# Crystals with the wurtzite structure: density, band gap and lattice parameter a

In this exercise we work with 8 crystals with the wurtzite structure, whose density, band gap and lattice parameter a were computed at the revPBE+D3 level in GPAW. The mean atomic mass is not a calculated result: it follows directly from the formula.

| crystal | mean atomic mass (u) | density (g/cm³) | band gap (eV) | a (Å) |
|---|---|---|---|---|
| ZnTe | 96.5 | 5.7 | 1.446 | 4.29 |
| InAs | 94.9 | 5.5 | 0.000 | 4.32 |
| InN | 64.4 | 6.8 | 0.000 | 3.55 |
| AlAs | 51.0 | 3.7 | 1.815 | 4.02 |
| ZnS | 48.7 | 4.2 | 2.406 | 3.79 |
| BAs | 42.9 | 5.2 | 1.169 | 3.37 |
| GaN | 41.9 | 5.8 | 1.714 | 3.23 |
| AlN | 20.5 | 3.2 | 4.190 | 3.11 |

The lattice parameter a ranges from 3.11 Å for AlN up to 4.32 Å for InAs. Lattice parameter a and mean atomic mass tend to move together here, a larger lattice parameter a mostly coming with a higher mean atomic mass. Against the tendency, InAs combines a larger lattice parameter a than ZnTe (4.32 Å against 4.29 Å) with a mean atomic mass that is lower (94.9 u against 96.5 u). Splitting the table helps. For the 3 crystals that contain nitrogen, the mean lattice parameter a is 3.30 Å, and for the remaining ones it is 3.96 Å. Going down a group for a single element gives the series AlN 3.11 Å, GaN 3.23 Å, InN 3.55 Å, along which the lattice parameter a increases at every step. Band gaps calculated with revPBE+D3 are usually smaller than measured ones.